# Computed change in volume per atom and distance to the site's neighbours of selected boron-doped crystals

This brief collects calculated values of change in volume per atom and distance to the site's neighbours for 17 boron-doped crystals. All calculations were done with LDA in VASP.

```json
[
  {"crystal": "Hf3CN2", "crystal structure": "P-3m1", "defect": "B-doped, cell of 24 atoms", "change in volume (%)": 0.964, "mean distance to neighbours (Å)": 2.27},
  {"crystal": "Hf2SnC", "crystal structure": "P6_3/mmc", "defect": "B-doped, cell of 32 atoms", "change in volume (%)": 0.890, "mean distance to neighbours (Å)": 2.28},
  {"crystal": "Ti2Nb2CN3", "crystal structure": "I4/mmm", "defect": "B-doped, cell of 32 atoms", "change in volume (%)": 0.875, "mean distance to neighbours (Å)": 2.17},
  {"crystal": "Si3GeO8", "crystal structure": "C2/m", "defect": "B-doped, cell of 36 atoms", "change in volume (%)": 0.779, "mean distance to neighbours (Å)": 1.91},
  {"crystal": "Ti2CN", "crystal structure": "R-3m", "defect": "B-doped, cell of 28 atoms", "change in volume (%)": 0.750, "mean distance to neighbours (Å)": 2.15},
  {"crystal": "HfTaC2", "crystal structure": "P4/mmm", "defect": "B-doped, cell of 32 atoms", "change in volume (%)": 0.576, "mean distance to neighbours (Å)": 2.26},
  {"crystal": "C", "crystal structure": "diamond", "defect": "B-doped, cell of 54 atoms", "change in volume (%)": 0.548, "mean distance to neighbours (Å)": 1.57},
  {"crystal": "Si2GeSn3N8", "crystal structure": "Pm", "defect": "B-doped, cell of 28 atoms", "change in volume (%)": 0.389, "mean distance to neighbours (Å)": 1.78},
  {"crystal": "Hf3TiSi2C6", "crystal structure": "P31m", "defect": "B-doped, cell of 36 atoms", "change in volume (%)": 0.174, "mean distance to neighbours (Å)": 2.03},
  {"crystal": "GeO2", "crystal structure": "P4_2/mnm", "defect": "B-doped, cell of 24 atoms", "change in volume (%)": -0.025, "mean distance to neighbours (Å)": 1.96},
  {"crystal": "SiGeO4", "crystal structure": "Cmmm", "defect": "B-doped, cell of 24 atoms", "change in volume (%)": -0.440, "mean distance to neighbours (Å)": 1.93},
  {"crystal": "ZnCdTe2", "crystal structure": "P-4m2", "defect": "B-doped, cell of 32 atoms", "change in volume (%)": -1.629, "mean distance to neighbours (Å)": 2.34},
  {"crystal": "Si3Ge3N8", "crystal structure": "C2", "defect": "B-doped, cell of 28 atoms", "change in volume (%)": -2.491, "mean distance to neighbours (Å)": 1.60},
  {"crystal": "Zn4Si3GeN8", "crystal structure": "P-4", "defect": "B-doped, cell of 32 atoms", "change in volume (%)": -3.156, "mean distance to neighbours (Å)": 1.62},
  {"crystal": "La2Si3O9", "crystal structure": "P6_3/m", "defect": "B-doped, cell of 28 atoms", "change in volume (%)": -3.295, "mean distance to neighbours (Å)": 1.46},
  {"crystal": "Fe2SiO4", "crystal structure": "spinel", "defect": "B-doped, cell of 28 atoms", "change in volume (%)": -3.476, "mean distance to neighbours (Å)": 1.49},
  {"crystal": "SnSiO4", "crystal structure": "Pc", "defect": "B-doped, cell of 24 atoms", "change in volume (%)": -8.735, "mean distance to neighbours (Å)": 1.47}
]
```

The change in volume per atom is largest for B-doped Hf3CN2 and smallest for B-doped SnSiO4, with values of 0.964 % and -8.735 %. Crystals with a larger distance to the site's neighbours tend to have a larger change in volume per atom as well. For B-doped ZnCdTe2 and B-doped Si3GeO8, the relation is reversed. The distance to the site's neighbours of B-doped ZnCdTe2 is larger (2.34 Å against 1.91 Å), but its change in volume per atom is smaller (-1.629 % against 0.779 %).